We begin with a table of 12 crystals of the CsCl type, giving the Drude plasma energy and elastic constant C44 of each as calculated with r2SCAN in the unnamed program.

| crystal | Drude plasma energy (eV) | C44 (GPa) |
|---|---|---|
| ScAl | 3.6 | 99.1 |
| AlCo | 3.8 | 163.1 |
| YMg | 4.2 | 45.4 |
| AlIr | 4.3 | 142.8 |
| YRh | 4.5 | 37.9 |
| LaZn | 4.8 | 36.9 |
| CaLi | 5.7 | 11.2 |
| LuAu | 6.2 | 46.3 |
| GaNi | 7.4 | 97.7 |
| GaRu | 7.6 | 123.8 |
| ScRu | 7.6 | 43.6 |
| MgAg | 8.6 | 54.4 |

At one end of the range of Drude plasma energies stands MgAg, with 8.6 eV. At the other end is ScAl, with 3.6 eV. The Drude plasma energy does not follow the elastic constant C44 in any obvious way here.